For 10 crystals that contain oxygen I calculated the band gap and volume per atom with PBE, using the unnamed plane-wave code, and collected the results in the table below.

<table>
<tr><th>crystal</th><th>structure</th><th>band gap (eV)</th><th>volume per atom (Å³)</th></tr>
<tr><td>GaPO4</td><td>P3_121</td><td>4.41</td><td>13.6</td></tr>
<tr><td>ScZn2SbO6</td><td>Fm-3m</td><td>0.00</td><td>12.7</td></tr>
<tr><td>ZrHfPb2O6</td><td>Fm-3m</td><td>2.36</td><td>14.6</td></tr>
<tr><td>FePO4</td><td>P3_121</td><td>1.23</td><td>15.0</td></tr>
<tr><td>SrCaRu2O6</td><td>I-42m</td><td>0.00</td><td>12.0</td></tr>
<tr><td>NbMoO4</td><td>Cmmm</td><td>0.00</td><td>11.6</td></tr>
<tr><td>LaPrV2O6</td><td>P4/mmm</td><td>0.00</td><td>11.7</td></tr>
<tr><td>Ba4Cu2Se3O3</td><td>Cm</td><td>0.34</td><td>24.3</td></tr>
<tr><td>SrTi2SnO6</td><td>R32</td><td>1.32</td><td>12.2</td></tr>
<tr><td>YV3O6</td><td>R3</td><td>0.00</td><td>11.0</td></tr>
</table>

The largest volume per atom in the table belongs to Ba4Cu2Se3O3 (24.3 Å³). The smallest belongs to YV3O6 (11.0 Å³). On the whole, band gap and volume per atom rise together here. Where the band gap is larger, the volume per atom is usually larger as well. GaPO4 and Ba4Cu2Se3O3 go against the trend. The band gap is larger for GaPO4 (4.41 eV versus 0.34 eV), but the volume per atom of GaPO4 (13.6 Å³) is smaller than that of Ba4Cu2Se3O3 (24.3 Å³).